A survey of outward shift of the neighbours and defect formation energy in point defects in crystals that contain boron

Calculations with PBE in the unnamed code supplied the outward shift of the neighbours and defect formation energy for the 10 point defects in crystals that contain boron listed here.

| crystal | crystal structure | defect | mean outward shift of neighbours (Å) | defect formation energy (eV) |
|---|---|---|---|---|
| Fe3CoB2 | Fmm2 | Fe vacancy (next to 4 B, 4 Co and 7 Fe), cell of 35 atoms | -0.04 | 1.883 |
| Nb2CrB2 | P4/mbm | Cr vacancy, cell of 29 atoms | 0.00 | 2.168 |
| TiB | Pnma | B vacancy, cell of 31 atoms | 0.18 | 1.644 |
| GaBSb2 | P-4m2 | Sb-on-Ga antisite, cell of 64 atoms | 0.23 | 1.894 |
| LaLuRh6B4 | P6/mmm | Lu-on-Rh antisite, cell of 36 atoms | 0.26 | 1.608 |
| CoNi2B3 | Amm2 | B vacancy (site 3 of 4), cell of 35 atoms | -0.02 | 0.279 |
| WB | I4_1/amd | B vacancy, cell of 31 atoms | -0.03 | -0.327 |
| TiMn2B6 | R-3m | Mn vacancy, cell of 35 atoms | -0.03 | 1.265 |
| AlGaBAs3 | P3m1 | Ga vacancy, cell of 23 atoms | -0.23 | 2.566 |
| InBTeF4 | F-43m | In vacancy, cell of 27 atoms | 0.05 | 2.594 |

The outward shift of the neighbours does not appear to follow the defect formation energy in any recognisable way here. Similar defect formation energies of 1.883 eV and 1.894 eV conceal a clear difference in outward shift of the neighbours between the Fe vacancy in Fe3CoB2 and the Sb-on-Ga antisite in GaBSb2: -0.04 Å compared with 0.23 Å.

The defects considered here are neutral, and their energies refer to atoms exchanged with the pure elements.